### Crystals that contain silicon: Young's modulus, longitudinal speed of sound and maximum zone-centre phonon frequency without LO shift

UPET 0.3.1 calculations at the PET-MAD-S 1.6 level gave the Young's modulus, longitudinal speed of sound and maximum zone-centre phonon frequency without LO shift of the 9 crystals that contain silicon listed here.

```json
[
  {"crystal": "V2Si3Ge", "structure": "Amm2", "Young's modulus (GPa)": 319.4, "longitudinal speed of sound (km/s)": 7.893, "max. phonon at Γ, no LO shift (cm⁻¹)": 383.5},
  {"crystal": "Ti2PtIrSi4", "structure": "Pm", "Young's modulus (GPa)": 118.4, "longitudinal speed of sound (km/s)": 4.913, "max. phonon at Γ, no LO shift (cm⁻¹)": 475.3},
  {"crystal": "SrCuAgSi", "structure": "R3m", "Young's modulus (GPa)": 76.2, "longitudinal speed of sound (km/s)": 4.183, "max. phonon at Γ, no LO shift (cm⁻¹)": 267.4},
  {"crystal": "Si7C5", "structure": "Cm", "Young's modulus (GPa)": 266.7, "longitudinal speed of sound (km/s)": 10.146, "max. phonon at Γ, no LO shift (cm⁻¹)": 896.0},
  {"crystal": "LuRu3Si2", "structure": "P6/mmm", "Young's modulus (GPa)": 260.0, "longitudinal speed of sound (km/s)": 5.916, "max. phonon at Γ, no LO shift (cm⁻¹)": 440.0},
  {"crystal": "PdPtSiGe", "structure": "P2_1/m", "Young's modulus (GPa)": 157.8, "longitudinal speed of sound (km/s)": 4.549, "max. phonon at Γ, no LO shift (cm⁻¹)": 349.9},
  {"crystal": "TiVSi2", "structure": "Cmmm", "Young's modulus (GPa)": 171.0, "longitudinal speed of sound (km/s)": 7.022, "max. phonon at Γ, no LO shift (cm⁻¹)": 378.3},
  {"crystal": "Si7Ge", "structure": "P-43m", "Young's modulus (GPa)": 133.9, "longitudinal speed of sound (km/s)": 7.581, "max. phonon at Γ, no LO shift (cm⁻¹)": 499.1},
  {"crystal": "CdCu2SiTe4", "structure": "Aem2", "Young's modulus (GPa)": 46.8, "longitudinal speed of sound (km/s)": 3.564, "max. phonon at Γ, no LO shift (cm⁻¹)": 330.9}
]
```

Crystals with a higher maximum zone-centre phonon frequency without LO shift mostly have a higher longitudinal speed of sound. One exception: Ti2PtIrSi4 has a higher maximum zone-centre phonon frequency without LO shift than V2Si3Ge (475.3 cm⁻¹ against 383.5 cm⁻¹), while its longitudinal speed of sound is lower (4.913 km/s against 7.893 km/s). Si7C5 has the highest maximum zone-centre phonon frequency without LO shift in the table (896.0 cm⁻¹), and SrCuAgSi has the lowest (267.4 cm⁻¹).